The table lists ionisation energy and band gap for 10 films with (110) faces, calculated with PBE0@PBE in GPAW. Before these runs, each structure was relaxed with PBEsol.

| crystal | crystal structure | film | ionisation energy (eV) | band gap (eV) |
|---|---|---|---|---|
| SiGe(110) | zinc blende | 5.9 Å, H-capped | 5.4 | 2.82 |
| InP(110) | zinc blende | 10.4 Å | 5.9 | 2.29 |
| NaC(110) | I4_1/acd | 7.1 Å | 6.3 | 5.32 |
| GaN(110) | – | 11 Å, Ga at the surface | 7.0 | 3.48 |
| MgCdSe2(110) | I-42d | 4.2 Å | 7.1 | 4.03 |
| ZnS(110) | zinc blende | 3.8 Å | 7.3 | 4.76 |
| Cs2PtBr6(110) | Fm-3m | 3.8 Å | 7.5 | 3.70 |
| ZrHfO4(110) | I4_1/a | 3.6 Å | 7.6 | 6.30 |
| BN(110) | zinc blende | 7.6 Å | 7.9 | 4.63 |
| CdF2(110) | fluorite | 21.0 Å | 9.4 | 5.76 |

Band gap spans from 2.29 eV for InP(110) to 6.30 eV for ZrHfO4(110). Crystals with a higher ionisation energy mostly have a larger band gap, with some exceptions. Cs2PtBr6(110) and NaC(110) go against this: Cs2PtBr6(110) has the higher ionisation energy (7.5 eV against 6.3 eV) but the smaller band gap (3.70 eV against 5.32 eV).